**Data brief: density, minimum direct gap and formation energy of crystals that contain germanium**

The table lists the density, minimum direct gap and formation energy of 13 crystals that contain germanium, calculated with TPSS in VASP 6.6.1.

| crystal | structure | density (g/cm³) | minimum direct gap (eV) | formation energy (eV/atom) |
|---|---|---|---|---|
| SiGeO4 | P-42_1m | 5.18 | 2.79 | −2.20 |
| GeO2 | Pbca | 5.91 | 2.21 | −1.69 |
| SiGeO4 | Cmmm | 5.18 | 2.88 | −2.20 |
| GeO2 | Fd-3m | 2.76 | 3.07 | −1.59 |
| ZnGeO3 | R3c | 6.28 | 1.54 | −1.55 |
| SiGe3 | R3m | 4.49 | 0.33 | 0.02 |
| HfSi4GeN8 | R3m | 5.92 | 1.58 | −0.81 |
| TlGeI3 | cubic perovskite | 5.50 | 0.46 | −0.48 |
| Zn2GeSn2O8 | C2/m | 5.71 | 1.32 | −1.61 |
| Cd2GeSn2O8 | C2/m | 6.01 | 0.83 | −1.46 |
| ZrGeO4 | P-4m2 | 5.86 | 1.02 | −2.35 |
| RbGeBr3 | cubic perovskite | 3.83 | 0.75 | −1.17 |
| MgGeN2 | P3m1 | 4.31 | 0.22 | −0.44 |

Values of formation energy range from −2.35 eV/atom for ZrGeO4 to 0.02 eV/atom for SiGe3. Where the minimum direct gap is larger, the formation energy is mostly lower.

For GeO2 (Fd-3m) and ZrGeO4 the order is different: GeO2 (Fd-3m) has the larger minimum direct gap (3.07 eV versus 1.02 eV), while its formation energy (−1.59 eV/atom) is higher than that of ZrGeO4 (−2.35 eV/atom). The 8 crystals that contain oxygen have a mean formation energy of −1.83 eV/atom, against −0.58 eV/atom for the others.